For this screening we calculated the shear modulus, formation energy and elastic constant C44 of 10 crystals that contain zinc using PET-OMAD-S as implemented in UPET 0.3.1, and the results are collected in the table. The mean atomic mass in the table is not a calculated result but follows directly from each formula.

| crystal | structure | mean atomic mass (u) | shear modulus (GPa) | formation energy (eV/atom) | C44 (GPa) |
|---|---|---|---|---|---|
| Hf2ZnCuSi4 | P-4m2 | 75 | 83.29 | −0.520 | 104 |
| Sc2ZnS4 | spinel | 41 | 38.45 | −1.644 | 48 |
| Mg2ZnCuS4 | P4mm | 38 | 47.50 | −0.869 | 45 |
| Zn3Te2Se | I4/mmm | 88 | 27.86 | −0.231 | 25 |
| ZnSnTe2 | R-3m | 110 | 19.36 | −0.234 | 24 |
| Zn6As3P | R-3m | 65 | 19.71 | 0.050 | 18 |
| Zn3GaN | Pm-3m | 56 | 11.49 | 0.332 | 14 |
| MgZnCdTe3 | P6_3mc | 97 | 14.62 | −0.518 | 13 |
| NaLiZn3Te4 | P-43m | 82 | 9.37 | −0.516 | 9 |
| KLiZnTe2 | I-4m2 | 73 | 10.80 | −0.831 | 6 |

Hf2ZnCuSi4 stands out with the highest elastic constant C44 in the table (104 GPa), and KLiZnTe2 has the lowest elastic constant C44 (6 GPa). Crystals with a higher elastic constant C44 mostly have a higher shear modulus as well, though the trend is not strict.

Compare Sc2ZnS4 with Mg2ZnCuS4: the elastic constant C44 is higher for Sc2ZnS4 (48 GPa against 45 GPa), while the shear modulus is lower (38.45 GPa against 47.50 GPa). The 5 crystals that contain tellurium have a mean elastic constant C44 of 15 GPa, compared with 46 GPa for the rest.